The table lists the electron affinity, minimum direct gap and ionisation energy of 8 sheets that contain molybdenum, calculated with optB86b-vdW in VASP. The structures had been relaxed with PBE+D3(BJ) before these calculations.

| crystal | form | electron affinity (eV) | minimum direct gap (eV) | ionisation energy (eV) |
|---|---|---|---|---|
| WMoSe4 | single layer | 3.852 | 1.531 | 5.4 |
| MoS2 | 5 layers | 4.535 | 1.723 | 5.4 |
| MoSe2 | single layer | 3.916 | 1.561 | 5.5 |
| Mo2Se3S | 2 layers | 4.417 | 1.321 | 5.6 |
| MoSeS | single layer | 4.048 | 1.680 | 5.7 |
| WMoS4 | single layer | 4.167 | 1.798 | 6.0 |
| WMo2S6 | single layer | 4.276 | 1.730 | 6.0 |
| MoTeS | 2 layers | 5.135 | 1.413 | 6.1 |

Compared across the table, minimum direct gap and ionisation energy follow no evident pattern. WMoS4 has the largest minimum direct gap (1.798 eV) and Mo2Se3S the smallest minimum direct gap (1.321 eV). Averaged over the 3 crystals that contain tungsten, the minimum direct gap is 1.686 eV, against 1.540 eV for the rest.